Below are 16 crystals that contain gallium with their band gaps, calculated with HSE06@PBE using GPAW 26.7.0. The structures come from an earlier relaxation with PBEsol. The mean atomic mass is set by the formula alone, not by the calculations.

```
crystal,mean atomic mass (u),band gap (eV)
AlGaAu6F12 (R-3m),75.3,1.06
Al2GaInSbAs3 (Amm2),73.1,1.12
GaBiO3 (R3c),65.3,4.30
Al3Ga5Te2Se2S4 (P1),60.7,2.00
Ga8AsP7 (R3),53.1,0.55
Al3Ga2As2P3 (Cm),46.3,2.11
Al2Ga2InP5 (Pm),46.3,2.09
YAlGaN3 (C2/m),37.9,2.87
Al3Ga5N8 (Cm),33.9,3.99
AlGa3O6 (R-3),33.2,5.05
MgAl3GaCdO8 (R3m),29.7,4.81
GaPN2O (Cm),28.9,5.60
AlGaO3 (R3m),28.9,4.68
LiGaO2 (Pna2_1),27.2,5.02
GaBN2 (P3m1),27.1,4.81
GaAl3N4 (Cc),25.8,4.88
```

As a rule, a higher mean atomic mass comes with a smaller band gap here, with some exceptions. The tendency does not hold for GaBiO3 and Al2Ga2InP5. With 65.3 u, GaBiO3 has a higher mean atomic mass than Al2Ga2InP5 (46.3 u), while its band gap, 4.30 eV, is larger than that of Al2Ga2InP5 (2.09 eV). Crystals that contain arsenic (3 of them) average 1.26 eV in band gap, against 3.94 eV for the remainder.

Whether every one of these crystals can actually be made is beyond what these calculations show. Some exist only on paper.